# Table of mean nearest-neighbour distance and density for crystals that contain platinum

The table holds calculated mean nearest-neighbour distance and density for 8 crystals that contain platinum. The method was CHGNet 0.3.0, and the program was the chgnet package. Note the mean atomic mass column. It is taken from the formula, not from the calculations.

```
crystal             mean atomic mass (u)  mean nearest-neighbour distance (Å)  density (g/cm³)
SrCa5Li3Pt3 (Cm)                      75                                2.787              4.4
CePtSi2 (Cmcm)                        98                                2.581              8.7
CuPt (R-3m)                          129                                2.672             15.3
FeNiPt2 (Cmmm)                       126                                2.643             15.5
Pt4SiGe (P-6m2)                      147                                2.557             15.6
FePt3 (Cu3Au type)                   160                                2.753             18.0
TiPt8 (I4/mmm)                       179                                2.766             19.1
AuPt3 (Cu3Au type)                   196                                2.849             19.9
```

There is a trend. A higher density tends to go with a higher mean atomic mass. The trend has exceptions. One is FeNiPt2. Its density is 15.5 g/cm³, above the 15.3 g/cm³ of CuPt. But its mean atomic mass, 126 u, is lower than the 129 u of CuPt.